We calculated the mean nearest-neighbour distances of 14 crystals that contain silver with EAM in LAMMPS. The table gives the values. The mean atomic mass was derived from the formula of each crystal rather than calculated.

```
crystal  structure  mean nearest-neighbour distance (Å)  mean atomic mass (u)
Co2NiAg       P3m1                                2.540                  71.1
CoAg2     fluorite                                2.583                  91.6
CuAg        P4/nmm                                2.631                  85.7
Cu5Ag3        P2/m                                2.660                  80.2
AgPt          Pmmn                                2.740                 151.5
Ag2Pt       I4/mmm                                2.749                 136.9
FeAg3        Fm-3m                                2.749                  94.9
Ag3Pd     P6_3/mmc                                2.825                 107.5
Ag3Pd         Pnnm                                2.836                 107.5
Al5Ag       P4/mmm                                2.856                  40.5
TaAg3       P4/mmm                                2.867                 126.1
TiAg         P-3m1                                2.917                  77.9
Ti3Ag         Imm2                                2.918                  62.9
AgPb        P4/mmm                                3.041                 157.5
```

In this table, the mean atomic mass and the mean nearest-neighbour distance showed no clear relation. In this set, the mean nearest-neighbour distance was largest for AgPb, with 3.041 Å, and smallest for Co2NiAg, with 2.540 Å.